# Volume per atom and basal-plane product of resistivity and mean free path of crystals that contain antimony

The following table holds calculated volume per atom and basal-plane product of resistivity and mean free path for 9 crystals that contain antimony. VASP was used with PBE for all of them.

\begin{tabular}{lrr}
\hline
crystal & volume per atom (Å³) & basal-plane product of resistivity and mean free path (×10⁻¹⁶ Ω m²) \\
\hline
Al3SbN2 (P3m1) & 15.7 & 14.1 \\
NiSb (NiAs type) & 17.6 & 9.6 \\
MnSb (NiAs type) & 20.3 & 10.1 \\
NiAuSnSb (P3m1) & 20.5 & 9.9 \\
PdSb (NiAs type) & 21.1 & 10.1 \\
PtSb (NiAs type) & 21.4 & 10.2 \\
AlInSbN (R3m) & 22.3 & 29.3 \\
In2SbN (R3m) & 24.8 & 19.7 \\
Zn2CdSb2 (P-3m1) & 24.9 & 19.8 \\
\hline
\end{tabular}

Crystals with a larger basal-plane product of resistivity and mean free path mostly have a larger volume per atom as well. Compare Al3SbN2 with NiAuSnSb. Al3SbN2 has a basal-plane product of resistivity and mean free path of 14.1 ×10⁻¹⁶ Ω m², NiAuSnSb one of 9.9 ×10⁻¹⁶ Ω m². Still, Al3SbN2 has a smaller volume per atom, with 15.7 Å³ against 20.5 Å³. The largest basal-plane product of resistivity and mean free path in the table belongs to AlInSbN, at 29.3 ×10⁻¹⁶ Ω m². The smallest belongs to NiSb, at 9.6 ×10⁻¹⁶ Ω m².